**Effective hole mass and band gap of crystals with the half-Heusler structure**

Listed here are 12 crystals with the half-Heusler structure with their effective hole mass and band gap. The values come from calculations with LDA, run in Elk 10.4.9. All structures were first relaxed with PBEsol. Mean atomic masses in the table come directly from the formulas, not from the calculations.

| crystal | hole mass (mₑ) | mean atomic mass (u) | band gap (eV) |
|---|---|---|---|
| MgHF | 0.808 | 14.77 | 3.973 |
| CaHF | 2.122 | 20.03 | 4.366 |
| SrHF | 5.268 | 35.88 | 4.215 |
| TiNiSi | 1.166 | 44.88 | 0.793 |
| TiNiGe | 0.879 | 59.73 | 0.673 |
| TiPdGe | 0.836 | 75.64 | 0.717 |
| HfNiSi | 0.735 | 88.42 | 0.740 |
| ScPdSb | 0.308 | 91.05 | 0.306 |
| TiPtGe | 0.642 | 105.19 | 0.865 |
| VFeBi | 1.093 | 105.26 | 0.295 |
| ScPtSb | 0.216 | 120.60 | 0.678 |
| HfPtSi | 0.439 | 133.89 | 1.341 |

In this set the effective hole mass is largest for SrHF (5.268 mₑ) and smallest for ScPtSb (0.216 mₑ). A larger effective hole mass goes, on the whole, with a lower mean atomic mass. Compared with MgHF, TiNiSi has a larger effective hole mass, 1.166 mₑ against 0.808 mₑ. Even so, its mean atomic mass of 44.88 u is higher than that of MgHF, 14.77 u. A further exception is VFeBi: its effective hole mass of 1.093 mₑ is larger than the 0.735 mₑ of HfNiSi, yet its mean atomic mass of 105.26 u is higher than that of HfNiSi (88.42 u). The 3 crystals that contain fluorine have a mean effective hole mass of 2.733 mₑ. The others average 0.702 mₑ. Replacing one element by the next in its group raises the effective hole mass at each step: MgHF 0.808 mₑ, CaHF 2.122 mₑ, SrHF 5.268 mₑ.